# Crystals of space group R3c that contain oxygen: calculated volume per atom, maximum zone-centre phonon frequency without LO shift and lattice parameter c

The table below lists 8 crystals of space group R3c that contain oxygen together with their volume per atom, maximum zone-centre phonon frequency without LO shift and lattice parameter c, all of which were calculated with MACE-MPA-0+D3(BJ) in MACE 0.3.16.

| crystal | volume per atom (Å³) | max. phonon at Γ, no LO shift (cm⁻¹) | c (Å) |
|---|---|---|---|
| NaBiO3 | 13.42 | 671 | 14.2614 |
| ScInO3 | 12.39 | 623 | 14.5145 |
| ScBiO3 | 13.85 | 639 | 14.5177 |
| NaNbO3 | 12.26 | 902 | 13.8820 |
| LuGaO3 | 11.33 | 636 | 13.8521 |
| HfZnO3 | 11.71 | 747 | 14.2888 |
| ZrZnO3 | 11.97 | 714 | 14.4194 |
| NaSbO3 | 11.59 | 804 | 13.3865 |

The table suggests that the lattice parameter c follows the volume per atom in the same direction, so that a larger volume per atom generally goes along with a larger lattice parameter c. NaBiO3 and ZrZnO3 run against this tendency. NaBiO3 has the larger volume per atom (13.42 Å³ against 11.97 Å³), while its lattice parameter c of 14.2614 Å is smaller than the 14.4194 Å of ZrZnO3. Another case runs against the tendency too. The volume per atom of NaNbO3 is larger than that of HfZnO3, 12.26 Å³ as against 11.71 Å³, but NaNbO3 shows a smaller lattice parameter c, 13.8820 Å as opposed to 14.2888 Å. ScBiO3 stands out with a lattice parameter c of 14.5177 Å, the largest in the table, while the lattice parameter c of NaSbO3, at 13.3865 Å, is the smallest.